# Computed band gap and volume per atom for crystals with the rock-salt structure

The following table gives calculated values of band gap and volume per atom for 14 crystals with the rock-salt structure. The calculations were carried out in VASP at the PBE+D4 level. The column giving the mean atomic mass is determined by the formula of each crystal rather than by the calculations.

```
crystal  mean atomic mass (u)  band gap (eV)  volume per atom (Å³)
BiSb                      165           0.00                31.194
BiSe                      144           0.00                27.985
BaTe                      132           1.57                42.332
CsI                       130           3.96                57.671
BaSe                      108           1.97                35.789
CsBr                      106           4.35                48.628
GaSe                       74           0.00                20.100
GaAs                       72           0.00                18.667
CdS                        72           0.25                20.020
CdO                        64           0.00                13.325
NaBr                       51           4.20                26.230
CaS                        36           2.32                22.688
MgO                        20           4.69                 9.380
NaH                        12           3.80                13.760
```

The volume per atom of CsI, 57.671 Å³, is the largest in the set, whereas that of MgO, 9.380 Å³, is the smallest. Crystals with a larger volume per atom tend to have a higher mean atomic mass as well, although the trend is not strict. Not all crystals follow the trend, as CsBr and BiSe show. The volume per atom is larger for CsBr (48.628 Å³ versus 27.985 Å³), but the mean atomic mass of CsBr, 106 u, is lower than that of BiSe, 144 u.